## Gap between filled and empty levels and maximum atomic spin moment across a set of point defects in crystals that contain zinc

Below are the gap between filled and empty levels and maximum atomic spin moment of 8 point defects in crystals that contain zinc. All values come from calculations with HSE03 in the unnamed code. The crystal structures had been relaxed with PBE before these calculations.

| crystal | crystal structure | defect | gap between filled and empty levels (eV) | max. spin moment of an atom (μB) |
|---|---|---|---|---|
| KZnF3 | cubic perovskite | Cu-doped, cell of 40 atoms | 0.0 | 0.8 |
| ZnSiO3 | C2/m | Si vacancy, cell of 29 atoms | 0.0 | 0.7 |
| ZnAl6SiN8 | Pm | Al vacancy (site 1 of 4), cell of 31 atoms | 0.9 | 0.6 |
| Mg4Zn3O7 | C2/m | N-doped, cell of 42 atoms | 1.1 | 0.5 |
| ZnAlInO4 | R3m | Zn vacancy, cell of 48 atoms | 0.1 | 0.4 |
| Mg2ZnO3 | Immm | 16.7% As | 0.4 | 0.3 |
| BaCa3Zn2N4 | Amm2 | C-doped, cell of 30 atoms | 0.0 | 0.2 |
| Sc2ZnGeO6 | R3 | Zn-on-Sc antisite (site 1 of 2), cell of 40 atoms | 0.0 | 0.2 |

Across this set, the maximum atomic spin moment does not follow the gap between filled and empty levels in any clear way.